Point defects in crystals that contain gallium and their outward shift of the neighbours and maximum shift of a host atom

For each of 16 point defects in crystals that contain gallium, the outward shift of the neighbours and maximum shift of a host atom were calculated using GFN1-xTB as implemented in tblite 0.8.0, and the results are collected in the following table.

```
crystal	crystal structure	defect	mean outward shift of neighbours (Å)	max. shift of a host atom (Å)
GaAlP2	P-4m2	P-on-Ga antisite, cell of 32 atoms	-0.009	0.027
GaIn4AsP4	R3m	As-on-P antisite (site 3 of 4), cell of 30 atoms	0.039	0.046
Al4GaAs2P3	Imm2	As-on-P antisite (next to 4 Al), cell of 30 atoms	0.053	0.055
Ga3AlAs4	Pmm2	Al-on-Ga antisite (site 2 of 2), cell of 32 atoms	-0.069	0.071
Al2GaAs3	Cc	Al-on-Ga antisite, cell of 36 atoms	-0.068	0.073
AlGa2As3	P3m1	Al-on-Ga antisite (site 2 of 2), cell of 24 atoms	-0.063	0.081
Al4GaSbAs4	R3m	Ga-on-Al antisite (site 3 of 4), cell of 40 atoms	0.067	0.097
Ga5BAs6	Pmm2	Ga vacancy (site 2 of 3), cell of 23 atoms	-0.117	0.152
Al2Ga2SbAs3	Amm2	As-on-Sb antisite, cell of 48 atoms	-0.150	0.175
GaInP2	P3m1	Ga-on-In antisite, cell of 36 atoms	-0.153	0.188
Al2Ga2As3P	P-4m2	Ga vacancy, +0.5% biaxial strain in the (001) plane, cell of 31 atoms	-0.182	0.192
Al3Ga2AsP4	Cm	P-on-Al antisite (site 2 of 3), cell of 30 atoms	0.027	0.256
Al2GaIn2P5	R3m	In-on-Al antisite (site 1 of 2), cell of 30 atoms	0.218	0.268
AlGa5As6	P3m1	As-on-Ga antisite (site 3 of 5), cell of 36 atoms	0.132	0.355
Ga2O3	C2/m	O vacancy (site 2 of 3), cell of 29 atoms	-0.027	0.540
Al5GaAs6	Pmm2	As-on-Al antisite (site 3 of 3), cell of 24 atoms	0.189	0.614
```

The data do not reveal any clear connection between the maximum shift of a host atom and the outward shift of the neighbours. The outward shift of the neighbours ranges from −0.182 Å for the Ga vacancy in Al2Ga2As3P to 0.218 Å for the In-on-Al antisite in Al2GaIn2P5.